**Formation energies for crystals that contain carbon**

GPAW was used with r2SCAN to calculate the formation energies of the 15 crystals that contain carbon tabulated below. Please note that the mean atomic mass is fixed by the formula alone and is not one of the calculated quantities.

```json
[
  {"crystal": "SiSn2C (P-4m2)", "formation energy (eV/atom)": 0.651, "mean atomic mass (u)": 69.38},
  {"crystal": "Si3Ge2Sn3PbC3 (Cm)", "formation energy (eV/atom)": 0.518, "mean atomic mass (u)": 69.07},
  {"crystal": "Si5Ge2SnC4 (Cm)", "formation energy (eV/atom)": 0.359, "mean atomic mass (u)": 37.70},
  {"crystal": "Ta5Ge3PbC3 (P3m1)", "formation energy (eV/atom)": 0.169, "mean atomic mass (u)": 113.82},
  {"crystal": "Si4PbC5 (Cm)", "formation energy (eV/atom)": 0.097, "mean atomic mass (u)": 37.96},
  {"crystal": "HfSiC2 (R3m)", "formation energy (eV/atom)": -0.132, "mean atomic mass (u)": 57.65},
  {"crystal": "NbMoSiC (P3m1)", "formation energy (eV/atom)": -0.209, "mean atomic mass (u)": 57.24},
  {"crystal": "TiSiC2 (P6_3mc)", "formation energy (eV/atom)": -0.213, "mean atomic mass (u)": 24.99},
  {"crystal": "TaNb5C6 (P-6)", "formation energy (eV/atom)": -0.220, "mean atomic mass (u)": 59.80},
  {"crystal": "Ta5SiC6 (P31m)", "formation energy (eV/atom)": -0.365, "mean atomic mass (u)": 83.74},
  {"crystal": "TiMoC2 (R-3m)", "formation energy (eV/atom)": -0.568, "mean atomic mass (u)": 41.96},
  {"crystal": "Zr3Al3C5 (P6_3/mmc)", "formation energy (eV/atom)": -0.741, "mean atomic mass (u)": 37.70},
  {"crystal": "HfTa2C3 (I4/mmm)", "formation energy (eV/atom)": -0.875, "mean atomic mass (u)": 96.07},
  {"crystal": "Nb2CN (I4/mmm)", "formation energy (eV/atom)": -0.927, "mean atomic mass (u)": 52.96},
  {"crystal": "Ta5NbC2N4 (Cm)", "formation energy (eV/atom)": -1.048, "mean atomic mass (u)": 89.81}
]
```

Within this table, formation energy and mean atomic mass show no clear relationship. Of the crystals listed, Ta5NbC2N4 has the lowest formation energy (-1.048 eV/atom) and SiSn2C the highest (0.651 eV/atom). The mean formation energy is 0.509 eV/atom for the 3 crystals that contain tin and -0.419 eV/atom for those that do not. Whether each of these crystals can be made is not shown by the calculations, and some of them exist only on paper.